# Work function, mean nearest-neighbour distance and density of states near the Fermi level of films with (010) faces

We calculate the work function, mean nearest-neighbour distance and density of states near the Fermi level of 9 films with (010) faces with PBEsol, using GPAW, and collect the results in the table below.

| crystal | crystal structure | film | work function (eV) | mean nearest-neighbour distance (Å) | DOS within 0.2 eV of the Fermi level (states/eV per atom) |
|---|---|---|---|---|---|
| HfTa3Nb2(010) | – | 14 Å, Hf at the surface | 4.63 | 2.7978 | 1.4 |
| NbW3(010) | Cmmm | 9.0 Å | 4.77 | 2.6935 | 0.8 |
| NaHfGa8(010) | C2/m | 9.0 Å | 3.91 | 2.6892 | 0.4 |
| TiGe2(010) | – | 11 Å, Ge at the surface | 4.62 | 2.5942 | 0.5 |
| TaW2Si4Ge2(010) | Cm | 6.9 Å | 4.35 | 2.5625 | 0.7 |
| NbMn(010) | Cmmm | 6.7 Å | 4.44 | 2.5465 | 1.1 |
| W2MoSi4Ge2(010) | C2/m | 4.6 Å | 4.65 | 2.5234 | 0.6 |
| Pd5PtGe3(010) | Amm2 | 5.8 Å | 4.71 | 2.4708 | 0.3 |
| TaNbC2(010) | C2/m | 4.7 Å | 4.16 | 2.1614 | 0.6 |

The table places NbW3(010) at one end of the work function range, with 4.77 eV, and NaHfGa8(010) at the other, with 3.91 eV. Sorting by mean nearest-neighbour distance does not bring the work function values into any clear order.